Calculations with VASP at the mBJ level yielded the maximum atomic spin moment and maximum gap near the Fermi level reported below for 10 point defects in crystals that contain oxygen. The crystal structures used in these calculations had previously been relaxed at the r2SCAN level.

```
crystal     crystal structure                                      defect  max. spin moment of an atom (μB)  max. gap near the Fermi level (eV)
Mg4HfTiO8              P222_1  Mg vacancy (site 2 of 3), cell of 27 atoms                               0.8                               1.396
Sr2ZrTiO6                I4/m                                     4.17% N                               0.7                               2.097
Si3GeO8                  Cmmm  Si vacancy (site 1 of 2), cell of 23 atoms                               0.7                               3.471
LaYH6O6                   P-6           Li interstitial, cell of 29 atoms                               0.0                               3.540
YAl3O6                     R3                                    8.33% Ge                               0.4                               3.761
CdCO3                    R-3c                                       25% B                               0.3                               4.106
Al2Ga2SiO8                 Cm                                     6.25% N                               0.6                               4.415
SiGeO4                 C222_1                   P-doped, cell of 24 atoms                               0.4                               4.433
MgO2                     Pa-3                  Lu-doped, cell of 48 atoms                               0.1                               4.798
CsClO3                 P2_1/m                                      25% Se                               0.2                               4.874
```

Of all entries, CsClO3 with 25% Se shows the largest maximum gap near the Fermi level, 4.874 eV, and the Mg vacancy in Mg4HfTiO8 the smallest, 1.396 eV. The maximum gap near the Fermi level tends to decrease as the maximum atomic spin moment increases, so that crystals whose maximum atomic spin moment is larger mostly show a smaller maximum gap near the Fermi level. This trend does not hold for every pair, however. Of P-doped SiGeO4 and the Li interstitial in LaYH6O6, P-doped SiGeO4 has the larger maximum atomic spin moment (0.4 μB against 0.0 μB), yet its maximum gap near the Fermi level (4.433 eV) is larger than that of the Li interstitial in LaYH6O6 (3.540 eV).